The band gap, elastic constant C44 and formation energy of 8 crystals that contain oxygen were calculated with WC, using SIESTA, and are collected in the table.

```json
[
  {"crystal": "Pb2SO", "structure": "R-3m", "band gap (eV)": 0.0, "C44 (GPa)": 54, "formation energy (eV/atom)": -0.85},
  {"crystal": "Sn2SeO3", "structure": "R-3m", "band gap (eV)": 1.5, "C44 (GPa)": 43, "formation energy (eV/atom)": -1.24},
  {"crystal": "Sr3SnO", "structure": "Pm-3m", "band gap (eV)": 0.0, "C44 (GPa)": 43, "formation energy (eV/atom)": -1.75},
  {"crystal": "SrSb2O6", "structure": "P-31m", "band gap (eV)": 2.5, "C44 (GPa)": 41, "formation energy (eV/atom)": -1.91},
  {"crystal": "Mg3SeO2", "structure": "P-3m1", "band gap (eV)": 0.0, "C44 (GPa)": 71, "formation energy (eV/atom)": -2.02},
  {"crystal": "AlBiO3", "structure": "R-3c", "band gap (eV)": 2.3, "C44 (GPa)": 59, "formation energy (eV/atom)": -2.21},
  {"crystal": "MgO", "structure": "zinc blende", "band gap (eV)": 3.3, "C44 (GPa)": 76, "formation energy (eV/atom)": -2.67},
  {"crystal": "BeO", "structure": "zinc blende", "band gap (eV)": 6.7, "C44 (GPa)": 229, "formation energy (eV/atom)": -2.81}
]
```

Crystals with a higher formation energy tend to have a lower elastic constant C44. The tendency does not hold for Pb2SO relative to SrSb2O6: with -0.85 eV/atom against -1.91 eV/atom, Pb2SO has the higher formation energy, but its elastic constant C44 of 54 GPa is higher than that of SrSb2O6, 41 GPa. BeO has the highest elastic constant C44 in the table (229 GPa), and SrSb2O6 the lowest elastic constant C44 (41 GPa).